Listed below are 7 crystals of space group Imm2 together with their mean nearest-neighbour distance and band gap, as calculated in GPAW at the LDA level.

| crystal | mean nearest-neighbour distance (Å) | band gap (eV) |
|---|---|---|
| TaNbN2 | 2.188 | 0.4 |
| SiGe | 2.374 | 0.4 |
| Al2GaAs2P | 2.382 | 1.3 |
| Al2GaSb2P | 2.451 | 0.4 |
| Al2GaBi2P | 2.480 | 0.0 |
| Nb2AsP | 2.526 | 0.0 |
| Ag2Bi2Se3S | 2.743 | 0.0 |

The mean nearest-neighbour distance ranges from 2.188 Å for TaNbN2 up to 2.743 Å for Ag2Bi2Se3S. The mean nearest-neighbour distance and the band gap tend to move in opposite directions: a larger mean nearest-neighbour distance mostly goes with a smaller band gap. Compare Al2GaAs2P with TaNbN2. The mean nearest-neighbour distance is 2.382 Å for Al2GaAs2P and 2.188 Å for TaNbN2, so Al2GaAs2P has the larger mean nearest-neighbour distance, but its band gap is larger: 1.3 eV against 0.4 eV. Consider Al2GaAs2P 2.382 Å, Al2GaSb2P 2.451 Å, Al2GaBi2P 2.480 Å. Here a single element moves down its group, and with each step the mean nearest-neighbour distance becomes larger. The crystals SiGe and Al2GaAs2P have nearly the same mean nearest-neighbour distance (2.374 Å and 2.382 Å) but clearly different band gaps (0.4 eV and 1.3 eV).